I calculated the mean nearest-neighbour distance, density and degree of spin polarisation near the Fermi level for 11 crystals of space group Fmmm with PBEsol, using VASP 6.6.1, and put the results in the table below.

| crystal | mean nearest-neighbour distance (Å) | density (g/cm³) | degree of spin polarisation (%) |
|---|---|---|---|
| VFe4 | 2.4234 | 8.174 | 33.38 |
| Mn2Cr | 2.3968 | 8.368 | 40.24 |
| Co3Rh2 | 2.4292 | 10.480 | 49.38 |
| MnGa2Hg2 | 2.5006 | 10.036 | 76.99 |
| MnAlIn | 2.5690 | 6.140 | 22.24 |
| Fe4Pd | 2.4180 | 9.137 | 0.56 |
| MnFe4 | 2.4031 | 8.576 | 43.33 |
| MnHg2Ge2 | 2.4768 | 10.388 | 48.86 |
| CoPdB | 2.2188 | 9.675 | 45.31 |
| AlCoCu | 2.3194 | 6.677 | 53.41 |
| CoRu2 | 2.5126 | 11.218 | 13.26 |

The highest degree of spin polarisation near the Fermi level here belongs to MnGa2Hg2, at 76.99 %. The lowest degree of spin polarisation near the Fermi level belongs to Fe4Pd, at 0.56 %. I don't see any clear relation between the mean nearest-neighbour distance and the degree of spin polarisation near the Fermi level in this table. MnGa2Hg2 and CoRu2 are practically tied on mean nearest-neighbour distance (2.5006 Å vs. 2.5126 Å), while the degree of spin polarisation near the Fermi level differs clearly (76.99 % vs. 13.26 %).